## Calculated band gap, formation energy and effective electron mass of crystals that contain nitrogen

The following table holds calculated band gap, formation energy and effective electron mass for 9 crystals that contain nitrogen. The calculations used PBE and were run in VASP. Only the mean atomic mass comes from the formula. It is not an outcome of the calculations.

| crystal | structure | band gap (eV) | mean atomic mass (u) | formation energy (eV/atom) | electron mass (mₑ) |
|---|---|---|---|---|---|
| AlB4N5 | R3m | 2.795 | 14 | -0.998 | 0.51 |
| Mg4Si3SnN8 | R3m | 0.817 | 26 | -0.663 | 0.22 |
| MgZn3Si4N8 | R-3m | 2.203 | 28 | -0.466 | 0.40 |
| Sc5AlN6 | P-6m2 | 0.796 | 28 | -1.666 | 0.46 |
| Al3AsN2 | Cmc2_1 | 1.922 | 31 | -0.927 | 0.34 |
| YAlGa2N4 | P2/m | 1.008 | 39 | -0.573 | 0.15 |
| ZrHfTi2N4O2 | P1 | 1.705 | 45 | -2.008 | 1.47 |
| Y4Sc2GaInN8 | Pm | 0.757 | 46 | -1.240 | 0.33 |
| ZrWN2O2 | Pc | 1.066 | 56 | -1.695 | 0.94 |

As a tendency, the effective electron mass is smaller in those crystals whose formation energy is higher. MgZn3Si4N8 and Mg4Si3SnN8 depart from this pattern. The formation energy is higher for MgZn3Si4N8 (-0.466 eV/atom) than for Mg4Si3SnN8 (-0.663 eV/atom), yet the effective electron mass of MgZn3Si4N8, at 0.40 mₑ, is larger than the 0.22 mₑ found for Mg4Si3SnN8. Of the crystals in the table, ZrHfTi2N4O2 has the largest effective electron mass, 1.47 mₑ, and YAlGa2N4 the smallest effective electron mass, 0.15 mₑ. These calculations leave open whether all the crystals can be made, and a number of them exist only on paper.